## Overview of estimated Vickers hardness, formation energy, Debye temperature and mean nearest-neighbour distance for crystals that contain antimony

You'll find 15 crystals that contain antimony listed below together with their estimated Vickers hardness, formation energy, Debye temperature and mean nearest-neighbour distance, each calculated with PET-OMAD-S using UPET 0.3.1. The calculations don't establish that all of these crystals can be made. Some are purely hypothetical.

| crystal | structure | estimated Vickers hardness (GPa) | formation energy (eV/atom) | elastic Debye temperature (K) | mean nearest-neighbour distance (Å) |
|---|---|---|---|---|---|
| B3SbAsP | Imm2 | 14.4 | 0.045 | 589.82 | 2.06 |
| B3SbAs2 | I-4m2 | 13.4 | 0.149 | 529.66 | 2.11 |
| Ga6SbAsP4 | C222 | 6.1 | −0.311 | 346.98 | 2.40 |
| Al6SbAs4P | Cm | 5.4 | −0.385 | 362.60 | 2.44 |
| Al3Sb2P | I-4m2 | 4.7 | −0.217 | 321.93 | 2.53 |
| GaAlSb2 | Pmc2_1 | 4.0 | −0.115 | 251.43 | 2.65 |
| AlIn3SbAsP2 | Cm | 3.9 | −0.185 | 257.29 | 2.51 |
| Al3Ga2InSb6 | P1 | 3.8 | −0.104 | 239.65 | 2.66 |
| Ga3InSb4 | R3m | 3.5 | −0.098 | 218.52 | 2.66 |
| GaSb | R-3m | 3.5 | −0.053 | 222.74 | 2.56 |
| Ga2InSb3 | P3m1 | 3.5 | −0.091 | 214.23 | 2.67 |
| In3SbAs2 | Imm2 | 3.4 | −0.147 | 214.12 | 2.67 |
| In3SbAs2 | Cm | 3.4 | −0.139 | 214.13 | 2.67 |
| GaInSb2 | I-42d | 3.3 | −0.095 | 206.95 | 2.69 |
| In3Sb2As | I-4m2 | 3.3 | −0.102 | 203.76 | 2.74 |

Split the table into the 8 crystals that contain indium and the rest, and the mean estimated Vickers hardness is 3.5 GPa in the first group and 7.4 GPa in the second. The table suggests that the Debye temperature tends to be higher in crystals whose estimated Vickers hardness is higher, at least as a rule. There are exceptions, such as Ga6SbAsP4 compared with Al6SbAs4P. The estimated Vickers hardness is higher for Ga6SbAsP4, at 6.1 GPa rather than 5.4 GPa, and yet the Debye temperature is lower, at 346.98 K rather than 362.60 K.